Calculated values of elastic constant C33, elastic constant C11, elastic constant C13 and bulk modulus across crystals of four elements

We compute the elastic constant C33, elastic constant C11, elastic constant C13 and bulk modulus of 17 crystals of four elements with SevenNet-l3i5, using SevenNet 0.13.0, and collect the results in the table below.

\begin{tabular}{lrrrr}
\hline
crystal & C33 (GPa) & C11 (GPa) & C13 (GPa) & bulk modulus (GPa) \\
\hline
LuTaSi2O8 (I-4m2) & 473.70 & 399.78 & 142 & 220.03 \\
Co3RuSi3Ge (R3) & 297.88 & 273.13 & 127 & 179.25 \\
RbKNb2O6 (P4/mmm) & 370.21 & 305.82 & 73 & 172.51 \\
Co2NiRuSi8 (P4/mmm) & 181.07 & 196.25 & 168 & 171.97 \\
BaCaRu2O6 (P4/mmm) & 182.29 & 251.94 & 119 & 155.79 \\
Mg2ScGa3O8 (R-3m) & 274.85 & 258.17 & 89 & 151.95 \\
ZnCu2SiO4 (P-3m1) & 367.42 & 189.54 & 118 & 151.48 \\
Li2TaNbO6 (P4/m) & 474.43 & 223.27 & 48 & 143.15 \\
Sc4AlGeC2 (P-6m2) & 156.33 & 173.38 & 64 & 97.68 \\
Mn2Cu2AsP (P4mm) & 176.43 & 139.25 & 36 & 84.51 \\
CaZrCu2Sn2 (R3m) & 88.86 & 108.91 & 49 & 66.78 \\
CaZrAu2Sn2 (R3m) & 73.10 & 105.36 & 52 & 66.69 \\
KLaHf2Se6 (P4/mmm) & 130.14 & 117.39 & 39 & 64.49 \\
Ga2In3AsP4 (R3m) & 115.70 & 110.01 & 33 & 60.16 \\
In6SbAs2P3 (P-4m2) & 77.10 & 81.25 & 36 & 47.97 \\
LaLuSO2 (P3m1) & 39.87 & 114.49 & 21 & 44.44 \\
K2Ge2CS (P3m1) & 83.52 & 82.51 & 13 & 38.94 \\
\hline
\end{tabular}

LuTaSi2O8 has the highest bulk modulus in the table (220.03 GPa), and K2Ge2CS has the lowest bulk modulus (38.94 GPa). The elastic constant C11 and the bulk modulus follow a common trend: where the elastic constant C11 is higher, the bulk modulus is usually higher too. LaLuSO2 and CaZrAu2Sn2 illustrate a departure: the elastic constant C11 is 114.49 GPa for LaLuSO2 and 105.36 GPa for CaZrAu2Sn2, but the bulk modulus of LaLuSO2 (44.44 GPa) is lower than that of CaZrAu2Sn2 (66.69 GPa). Mg2ScGa3O8 and Co2NiRuSi8 form another exception. Mg2ScGa3O8 has the higher elastic constant C11 (258.17 GPa versus 196.25 GPa), yet its bulk modulus is lower (151.95 GPa versus 171.97 GPa). Averaged over the 4 crystals that contain silicon, the bulk modulus is 180.68 GPa. The other crystals give a mean of 91.93 GPa.